In the table, calculated values of the minimum direct gaps are given for 10 crystals that contain titanium. The calculations were performed with ABINIT 10.8.3 at the G0W0@LDA level. Structural relaxation had been performed with LDA before the calculations reported here. The column for the mean atomic mass is given by the formula and does not depend on the calculations.

| crystal | structure | mean atomic mass (u) | minimum direct gap (eV) |
|---|---|---|---|
| TiOF2 | P4/mmm | 25.5 | 4.18 |
| TiO2 | P4_2/nmc | 26.6 | 3.93 |
| TiO2 | Fd-3m | 26.6 | 5.65 |
| CaTiO3 | cubic perovskite | 27.2 | 4.03 |
| ZrTiO4 | Cmmm | 33.8 | 3.93 |
| SrTiO3 | cubic perovskite | 36.7 | 3.83 |
| BaTiO3 | P4mm | 46.6 | 3.67 |
| BaTiO3 | cubic perovskite | 46.6 | 3.33 |
| BaTiO3 | Amm2 | 46.6 | 3.90 |
| BaTiO3 | R3m | 46.6 | 4.00 |

Among the crystals listed, the minimum direct gap is largest for TiO2 (Fd-3m), at 5.65 eV, and smallest for BaTiO3 (cubic perovskite), at 3.33 eV. A higher mean atomic mass is, in most cases, accompanied by a smaller minimum direct gap.

Not every pair fits. For BaTiO3 (R3m) the mean atomic mass is 46.6 u and the minimum direct gap is 4.00 eV. For SrTiO3 they are 36.7 u and 3.83 eV. The minimum direct gap of BaTiO3 (R3m) is larger, although its mean atomic mass is higher. The 4 crystals that contain barium have a mean minimum direct gap of 3.73 eV, while the mean for the others is 4.26 eV. A continuous decrease of the minimum direct gap is found in the series CaTiO3 4.03 eV, SrTiO3 3.83 eV, BaTiO3 (cubic perovskite) 3.33 eV, where one element is successively replaced by the one below it in the same group.